**Crystals of space group P-4m2 that contain selenium: formation energy and band gap**

The values in the table are computed ones: the formation energy and band gap of 9 crystals of space group P-4m2 that contain selenium, from LDA runs in Quantum ESPRESSO. The mean atomic mass in the table is not a result of the calculations but follows directly from the formula.

| crystal | formation energy (eV/atom) | mean atomic mass (u) | band gap (eV) |
|---|---|---|---|
| Li2CrSe2 | -0.6693 | 45 | 0.000 |
| Li2NbSe2 | -0.5970 | 53 | 0.000 |
| Li2TaSe2 | -0.4836 | 71 | 0.000 |
| ZnCdSe2 | -0.5807 | 84 | 0.666 |
| ZnSnSe2 | -0.2816 | 86 | 0.000 |
| ZnPbSe2 | -0.3575 | 108 | 0.193 |
| Cd2TeSe | -0.4229 | 108 | 0.303 |
| HgCdSe2 | -0.3486 | 118 | 0.000 |
| CdPbSe2 | -0.3357 | 119 | 0.564 |

Most crystals with a higher mean atomic mass also show a higher formation energy, but this holds as a tendency rather than a rule. The tendency does not hold for HgCdSe2 and ZnSnSe2. The mean atomic mass of HgCdSe2 is higher, 118 u compared with 86 u, but its formation energy, -0.3486 eV/atom, is lower than that of ZnSnSe2, -0.2816 eV/atom. If we split the table into the 3 crystals that contain lithium and the rest, the mean formation energy comes out at -0.5833 eV/atom and -0.3878 eV/atom respectively.